**Sulfur vacancies in crystals that contain sulfur: gap between filled and empty levels, defect formation energy and maximum shift of a host atom**

This table holds gap between filled and empty levels, defect formation energy and maximum shift of a host atom for 8 sulfur vacancies in crystals that contain sulfur. The values come from r2SCAN calculations in the unnamed code.

```
crystal,crystal structure,defect,gap between filled and empty levels (eV),defect formation energy (eV),max. shift of a host atom (Å)
Mg2TeS,P3m1,"S vacancy, cell of 35 atoms",1.826,4.76,0.492
LuHS,P4/nmm,"S vacancy, cell of 23 atoms",0.000,4.24,0.059
Zn2SeS,R3m,"S vacancy, cell of 27 atoms",2.096,4.13,0.695
Cd4SeS3,P3m1,"S vacancy (site 1 of 3), cell of 31 atoms",1.698,3.11,0.805
Ga2TeS2,I4_1md,"S vacancy, cell of 39 atoms",1.854,2.61,1.048
Cd2SnS3,P-3m1,"S vacancy (next to 3 Cd and 3 Sn), cell of 23 atoms",0.041,2.48,0.303
AgHgAsS3,Cc,"S vacancy (next to 2 Ag, 1 As and 1 Hg), cell of 35 atoms",1.104,1.78,1.162
MgIn4HgS8,F-43m,"S vacancy (next to 1 Hg and 3 In), cell of 27 atoms",1.853,1.57,1.526
```

The S vacancy in Mg2TeS has the highest defect formation energy in the table (4.76 eV), and the S vacancy in MgIn4HgS8 has the lowest (1.57 eV). Crystals with a larger maximum shift of a host atom mostly have a lower defect formation energy. The S vacancy in Zn2SeS runs against this: its maximum shift of a host atom is larger than that of the S vacancy in Cd2SnS3 (0.695 Å against 0.303 Å), but its defect formation energy is higher (4.13 eV against 2.48 eV).

Each defect is neutral, and its energy assumes that atoms are exchanged with the pure elements.